## Table of mean nearest-neighbour distance and minimum direct gap: crystals of three elements

The mean nearest-neighbour distance and minimum direct gap of 12 crystals of three elements were computed in the unnamed plane-wave code at the rVV10 level and are listed here.

```
crystal	structure	mean nearest-neighbour distance (Å)	minimum direct gap (eV)
CrMoO6	Pm	1.7151	1.522
H4C8N	P-1	1.1775	1.439
ZnPbSe2	P3m1	2.6143	1.164
GePS3	Pc	2.1443	2.209
Bi4Sb2Te9	C2/m	3.1218	0.161
V2MoO8	Cm	1.7394	1.304
HfTiS6	Pm	2.3199	0.676
Ga2PI	P3m1	2.6332	0.602
WMoSe4	Pmma	2.5693	1.099
HfSn3S8	P-3m1	2.6023	0.462
GeSnO4	P-3m1	2.0546	1.480
AlB3N4	P-6m2	1.5675	2.446
```

As the mean nearest-neighbour distance increases, the minimum direct gap mostly decreases. Compare GePS3 with H4C8N: the mean nearest-neighbour distance is 2.1443 Å against 1.1775 Å, while the minimum direct gap is 2.209 eV against 1.439 eV, so GePS3 has the larger minimum direct gap despite the larger mean nearest-neighbour distance. ZnPbSe2 is a further exception. Its mean nearest-neighbour distance is larger than that of HfTiS6 (2.6143 Å against 2.3199 Å), yet its minimum direct gap is larger than that of HfTiS6 (1.164 eV against 0.676 eV). Bi4Sb2Te9 has the largest mean nearest-neighbour distance, 3.1218 Å, while H4C8N has the smallest, 1.1775 Å.